### Summary of electron affinity, surface energy and minimum direct gap for films that contain magnesium

The table below gives the calculated electron affinity, surface energy and minimum direct gap of 7 films that contain magnesium, obtained with PBEsol in the unnamed plane-wave code.

| crystal | crystal structure | film | electron affinity (eV) | surface energy (J/m²) | minimum direct gap (eV) |
|---|---|---|---|---|---|
| Mg4ZnO5(010) | Immm | 8.4 Å | 2.180 | 0.960 | 2.79 |
| MgF2(110) | rutile | 13.1 Å | 2.982 | 0.654 | 5.98 |
| Mg3Zn2CdO6(10-10) | P31m | 14.9 Å | 4.320 | 1.189 | 1.57 |
| MgZn2N2(10-11) | P-3m1 | 7.7 Å | 3.649 | 1.102 | 0.42 |
| MgTaNbO6(101) | P-42_1m | 8.4 Å | 4.869 | 1.222 | 2.89 |
| Mg2Ge(110) | antifluorite | 13.5 Å | 3.544 | 0.837 | 0.34 |
| MgCdS2(11-20) | P3m1 | 6.1 Å | 3.637 | 0.523 | 2.57 |

In most cases a crystal with a higher surface energy also has a larger electron affinity. The tendency does not hold for Mg4ZnO5(010) against MgCdS2(11-20): the surface energy is higher for Mg4ZnO5(010) (0.960 J/m² against 0.523 J/m²), whereas its electron affinity is smaller (2.180 eV against 3.637 eV).